We consider 13 crystals that contain tellurium. Their density and volume per atom, given in the table, are results of optB86b-vdW calculations carried out in VASP. The column of mean atomic masses is derived from the formulas and not from the calculations.

| crystal | structure | mean atomic mass (u) | density (g/cm³) | volume per atom (Å³) |
|---|---|---|---|---|
| Pd3TeSe5 | P3m1 | 93.52 | 7.54 | 20.6 |
| Y2Te2Se | P-6m2 | 102.40 | 4.82 | 35.3 |
| In4Te2SeS | P3m1 | 103.19 | 5.39 | 31.8 |
| ZrTe | NiAs type | 109.41 | 7.66 | 23.7 |
| WTeS | P-6m2 | 114.50 | 8.88 | 21.4 |
| NbTe2 | CdI2 type | 116.04 | 7.29 | 26.4 |
| MoTe2 | P6_3/mmc | 117.05 | 7.68 | 25.3 |
| GeSb2Te4 | R3m | 118.08 | 6.21 | 31.6 |
| AlAuTe2 | I-42d | 119.79 | 6.59 | 30.2 |
| Sn4PbTe5 | I4/mmm | 132.00 | 6.73 | 32.6 |
| W2Te3Se | P3m1 | 138.24 | 9.51 | 24.2 |
| Bi2Te2S | R-3m | 141.04 | 7.42 | 31.6 |
| PtTe2 | CdI2 type | 150.09 | 9.95 | 25.1 |

In most cases, the crystals whose volume per atom is larger are those whose density is lower. The tendency does not hold in every case. Compare PtTe2 and Pd3TeSe5: the former has the larger volume per atom (25.1 Å³ against 20.6 Å³), but its density is higher (9.95 g/cm³ against 7.54 g/cm³). Density is the mean atomic mass divided by the volume per atom. For PtTe2 the volume per atom is larger than for Pd3TeSe5, but the mean atomic mass is also larger, 150.09 u against 93.52 u, and by enough to make PtTe2 the denser crystal.